**The shear modulus, band gap and elastic constant C44 of crystals that contain magnesium**

We calculated the shear modulus, band gap and elastic constant C44 for 16 crystals that contain magnesium with PBEsol in the unnamed code. The results are given in the table.

```
crystal        structure  shear modulus (GPa)  band gap (eV)  C44 (GPa)
MgO            rock salt                125.6          4.620      144.5
Mg6Se5S               R3                 14.9          2.593       14.3
Mg3ZnC4N8           R-3m                 27.4          2.419        4.7
MgMoO4            I4_1/a                 14.3          2.386       13.2
MgTe                 R3m                 11.3          2.372        9.9
Mg2GaAgS4          I-42m                 19.6          2.039       26.6
Mg2TeSe              R3m                 13.1          1.667       11.1
MgSb2O6         P4_2/mnm                 96.2          1.272       96.9
Mg4ZnCd3Te8          R3m                 13.6          1.264       11.6
Mg2AlAuTe4         I-42m                 14.4          1.145       17.8
MgCu2SiSe4         I-42m                 24.2          0.776       33.2
MgCr2O4           spinel                 72.7          0.751       96.3
MgPb3Te2Se2          R3m                 25.4          0.416       37.2
MgAg2        cubic Laves                 29.8          0.000       40.0
MgNbPt2           P4/mmm                 96.7          0.000      118.9
MgZnHgO3            P3m1                 26.0          0.000       18.1
```

The table showed a tendency for the shear modulus to be higher in crystals whose elastic constant C44 was higher. This did not hold for Mg2AlAuTe4 and Mg3ZnC4N8. Although the elastic constant C44 was higher for Mg2AlAuTe4 (17.8 GPa) than for Mg3ZnC4N8 (4.7 GPa), the shear modulus of Mg2AlAuTe4 (14.4 GPa) was lower than that of Mg3ZnC4N8 (27.4 GPa). At one end of the range stood MgO, with a shear modulus of 125.6 GPa, the highest shear modulus in the table. At the other end stood MgTe, with 11.3 GPa.